# Calculated density and mean nearest-neighbour distance, crystals that contain cadmium

The following table holds density and mean nearest-neighbour distance of 10 crystals that contain cadmium, as computed with PBEsol in VASP 6.6.1. The mean atomic mass is not a calculated result. It follows directly from the formula.

```
crystal     structure  density (g/cm³)  mean atomic mass (u)  mean nearest-neighbour distance (Å)
BeCdSe2         P-4m2             5.26                  69.8                                2.356
MgCdAsCl         P3m1             3.71                  61.8                                2.542
CdAuPd6        P4/mmm            12.87                 118.5                                2.779
Cd3SeS2          P2/m             6.44                  80.1                                2.716
NaCd3      Cu3Au type             6.79                  90.1                                3.146
Zn2CdSe2S        P3m1             5.17                  72.2                                2.410
Cd3BiP           Pmm2             7.05                 115.4                                2.725
CdCu2        P6_3/mmc             9.38                  79.8                                2.585
CdPtRhBi        F-43m            14.19                 154.8                                2.866
Cd6Te5Se         P2/m             7.32                 116.0                                2.924
```

The table shows the mean atomic mass mostly following the mean nearest-neighbour distance: larger mean nearest-neighbour distance, higher mean atomic mass. Not every pair follows the pattern. For NaCd3 and CdAuPd6, the mean nearest-neighbour distances are 3.146 Å and 2.779 Å, so NaCd3 has the larger mean nearest-neighbour distance, yet the mean atomic masses are 90.1 u and 118.5 u, and the mean atomic mass of NaCd3 is the lower one. The mean nearest-neighbour distance spans from 2.356 Å for BeCdSe2 to 3.146 Å for NaCd3.